Calculations with MACE-MPA-0+D3(BJ) in MACE supplied the maximum shift of a host atom, outward shift of the neighbours and defect formation energy shown here for 8 mercury vacancies.

<table>
<tr><th>crystal</th><th>crystal structure</th><th>defect</th><th>max. shift of a host atom (Å)</th><th>mean outward shift of neighbours (Å)</th><th>defect formation energy (eV)</th></tr>
<tr><td>ZnHgSeS</td><td>R3m</td><td>Hg vacancy (site 2 of 4), cell of 47 atoms</td><td>0.483</td><td>-0.4</td><td>0.9</td></tr>
<tr><td>MgZnHgTe3</td><td>P3m1</td><td>Hg vacancy, cell of 23 atoms</td><td>0.403</td><td>-0.4</td><td>0.9</td></tr>
<tr><td>Cd2Hg2TeSe3</td><td>Pm</td><td>Hg vacancy (next to 3 Se and 1 Te), cell of 31 atoms</td><td>0.445</td><td>-0.3</td><td>0.9</td></tr>
<tr><td>ZnHgS2</td><td>P3m1</td><td>Hg vacancy, cell of 35 atoms</td><td>0.366</td><td>-0.3</td><td>1.5</td></tr>
<tr><td>CdHgS2</td><td>P3m1</td><td>Hg vacancy (site 2 of 3), cell of 35 atoms</td><td>0.270</td><td>-0.3</td><td>2.1</td></tr>
<tr><td>Cu2HgGeS4</td><td>I-42m</td><td>Hg vacancy, +1.5% biaxial strain in the (001) plane, cell of 31 atoms</td><td>0.243</td><td>-0.2</td><td>0.8</td></tr>
<tr><td>Cd3Hg3Se4S2</td><td>P3m1</td><td>Hg vacancy (site 1 of 3), cell of 35 atoms</td><td>0.237</td><td>-0.2</td><td>1.9</td></tr>
<tr><td>Hg2SiO4</td><td>Fddd</td><td>Hg vacancy, cell of 27 atoms</td><td>0.264</td><td>0.2</td><td>3.0</td></tr>
</table>

As a rule, though not always, the entries with a larger outward shift of the neighbours show a smaller maximum shift of a host atom. Consider the Hg vacancy in Hg2SiO4 and the Hg vacancy in Cd3Hg3Se4S2. Although the outward shift of the neighbours of the Hg vacancy in Hg2SiO4 is larger (0.2 Å against -0.2 Å), its maximum shift of a host atom is larger: 0.264 Å against 0.237 Å. Mean maximum shift of a host atom: 0.417 Å for the 3 crystals that contain zinc, 0.292 Å for the others.

All defects are neutral. Their energies refer to atoms exchanged with the pure elements.